The table below lists the minimum optical phonon frequency, Young's modulus and elastic constant C13 of 7 crystals of space group R-3m, as calculated with PBEsol in VASP.

| crystal | min. optical phonon at Γ (cm⁻¹) | Young's modulus (GPa) | C13 (GPa) |
|---|---|---|---|
| Sr3V2O8 | -78 | 97.53 | 72.3 |
| KAuF6 | -48 | 18.75 | 8.8 |
| Cs2Pb2O3 | -36 | 35.46 | 4.1 |
| Al3Ag | 86 | 91.50 | 77.9 |
| Y2Sc3N5 | 102 | 340.06 | 96.0 |
| NaYS2 | 128 | 78.39 | 25.3 |
| Li2HCl | 222 | 54.07 | 11.4 |

- As a rule, those crystals whose Young's modulus is higher also have an elastic constant C13 that is higher.
- An exception is Sr3V2O8 compared with Al3Ag. Its Young's modulus is higher: 97.53 GPa versus 91.50 GPa. Its elastic constant C13 is lower: 72.3 GPa versus 77.9 GPa.
- The elastic constant C13 is highest for Y2Sc3N5, with 96.0 GPa, and lowest for Cs2Pb2O3, with 4.1 GPa.

The negative entries among the phonon frequencies represent imaginary modes, and a structure that has them is not stable in the form for which they were computed.